Results for crystals of four elements: mean nearest-neighbour distance, formation energy and density

Using the unnamed code at the PBE level, the mean nearest-neighbour distance, formation energy and density were computed for 16 crystals of four elements, and the table below reports them. Unlike the other columns, the mean atomic mass comes from the formula of each crystal rather than from the calculations. Calculations of this kind do not show whether all of these crystals can be made, and some of them exist only on paper.

```
crystal              mean nearest-neighbour distance (Å)  formation energy (eV/atom)  density (g/cm³)  mean atomic mass (u)
Zn3Cd2PbSe6 (Cm)                                   2.557                      −0.590              5.6                    92
ZrSi3Ge2C2 (Pm)                                    2.083                      −0.020              4.6                    43
HfTaNb2C3 (R3m)                                    2.221                      −0.652             10.7                    83
Zr2Mo2Si3Ge (Pm)                                   2.596                      −0.314              6.5                    66
Cd2Sn2PbS5 (I4/mmm)                                2.721                      −0.469              5.8                    83
NaSc2CuTe4 (P4/mmm)                                2.936                      −0.772              5.5                    86
ZrSiGe2O8 (Amm2)                                   1.875                      −2.143              5.3                    33
LaSc2BiO6 (R32)                                    2.153                      −2.877              6.6                    53
TiNbSi2Ge2 (F222)                                  2.595                      −0.451              6.2                    57
TiTaRu2Si4 (P2/m)                                  2.500                      −0.510              7.8                    68
Mn6Zn2BN (P4/mmm)                                  2.079                      −0.086              6.9                    49
HfTi2VSi4 (Pmm2)                                   2.576                      −0.435              5.9                    55
KLaTa2O6 (P4/mmm)                                  2.183                      −2.761              7.9                    64
Zn6Te2SeS3 (P31m)                                  2.426                      −0.624              4.8                    69
Sc2Ta2GaAs (F222)                                  2.730                      −0.512              9.0                    99
Sr2ZrTiO6 (P4/mmm)                                 2.154                      −3.170              5.1                    41
```

The two properties tend to move together: where the mean atomic mass is higher, the mean nearest-neighbour distance is usually larger too. A counterexample appears with HfTaNb2C3 and TiNbSi2Ge2: with 83 u against 57 u, HfTaNb2C3 has the higher mean atomic mass, and still its mean nearest-neighbour distance is smaller, at 2.221 Å compared with 2.595 Å. The largest mean nearest-neighbour distance in this set belongs to NaSc2CuTe4 (2.936 Å), and the smallest mean nearest-neighbour distance belongs to ZrSiGe2O8 (1.875 Å).